Table of change in volume per atom and distance to the site's neighbours for point defects in crystals that contain germanium

The following 13 point defects in crystals that contain germanium are shown with change in volume per atom and distance to the site's neighbours. The calculations used SevenNet-l3i5 and were run in SevenNet.

```
crystal     crystal structure                                             defect  change in volume (%)  mean distance to neighbours (Å)
Ge                   I4_1/amd  3.12% As, +0.5% biaxial strain in the (001) plane                   0.3                             2.55
SiGeN2O                    Cm                          F-doped, cell of 30 atoms                   1.2                             1.99
W3Si4Ge2                 C2/m                         Al-doped, cell of 27 atoms                   0.5                             2.68
Si3Ge4C                  P3m1                                           8.33% Mn                  −0.2                             2.45
SiGe2Sn                  P3m1                                            16.7% P                  −1.4                             2.53
Si3Ge2SnN8                 Pm                         Hf-doped, cell of 28 atoms                   4.9                             2.04
Mn3Ge                P6_3/mmc                                           16.7% Ga                  −0.2                             2.59
NiPdGe                 P4/nmm                         As-doped, cell of 24 atoms                   0.2                             2.54
Ge7Sn3                     Cm                                           16.7% Sb                   0.5                             2.78
SiGe6Sn                  P3m1                         Al-doped, cell of 32 atoms                   0.6                             2.54
BeCdGe2As4                I-4                         Sb-doped, cell of 40 atoms                   1.2                             2.67
SiGeSn2                  P3m1                         In-doped, cell of 32 atoms                   0.1                             2.67
LaCrGe3              P6_3/mmc                                             25% Sr                   0.3                             3.21
```

At 3.21 Å, the distance to the site's neighbours of LaCrGe3 with 25% Sr is the largest here. The distance to the site's neighbours of F-doped SiGeN2O, 1.99 Å, is the smallest. The distance to the site's neighbours does not follow the change in volume per atom in any clear way. The mean distance to the site's neighbours is 2.41 Å for the 7 crystals that contain silicon and 2.72 Å for the rest.